### Calculated density of states near the Fermi level, volume per atom, Fermi velocity and formation energy of crystals that contain tungsten

Calculations with PBEsol in GPAW gave the density of states near the Fermi level, volume per atom, Fermi velocity and formation energy of 13 crystals that contain tungsten. These values are collected in the table.

| crystal | structure | DOS within 0.2 eV of the Fermi level (states/eV per atom) | volume per atom (Å³) | mean Fermi velocity (×10⁵ m/s) | formation energy (eV/atom) |
|---|---|---|---|---|---|
| ZrWN2 | P4/mmm | 0.51 | 10.8 | 6.207 | -0.95 |
| TaWN2 | Imm2 | 0.34 | 10.3 | 5.637 | -0.83 |
| NiPtW | Imm2 | 0.58 | 13.6 | 4.562 | -0.25 |
| AlFe2W | Heusler | 0.81 | 12.2 | 1.899 | -0.23 |
| TiAl2W | I4/mmm | 0.53 | 15.3 | 4.411 | -0.22 |
| Co2WSi | Heusler | 1.41 | 11.9 | 2.011 | -0.09 |
| HfNi2W | Pmmm | 0.98 | 14.0 | 3.615 | -0.08 |
| WMo3 | P2/m | 0.58 | 15.4 | 7.130 | 0.00 |
| W3Mo | Cmmm | 0.50 | 15.6 | 7.505 | 0.00 |
| Ti3W | P2/m | 1.43 | 16.1 | 2.272 | 0.01 |
| TaW | R-3m | 1.10 | 17.1 | 5.071 | 0.41 |
| WC | zinc blende | 0.48 | 12.6 | 4.706 | 0.52 |
| CuW2 | fluorite | 0.85 | 15.9 | 4.564 | 1.12 |

Where the formation energy is higher, the volume per atom is mostly larger too. WC is an exception. Its formation energy is higher than that of WMo3, 0.52 eV/atom against 0.00 eV/atom. Yet its volume per atom is smaller, 12.6 Å³ against 15.4 Å³. The tendency fails for Co2WSi and NiPtW too. With -0.09 eV/atom against -0.25 eV/atom, Co2WSi has the higher formation energy. Its volume per atom, 11.9 Å³, is smaller than the 13.6 Å³ found for NiPtW. The formation energy is highest for CuW2 and lowest for ZrWN2. The values are 1.12 eV/atom and -0.95 eV/atom.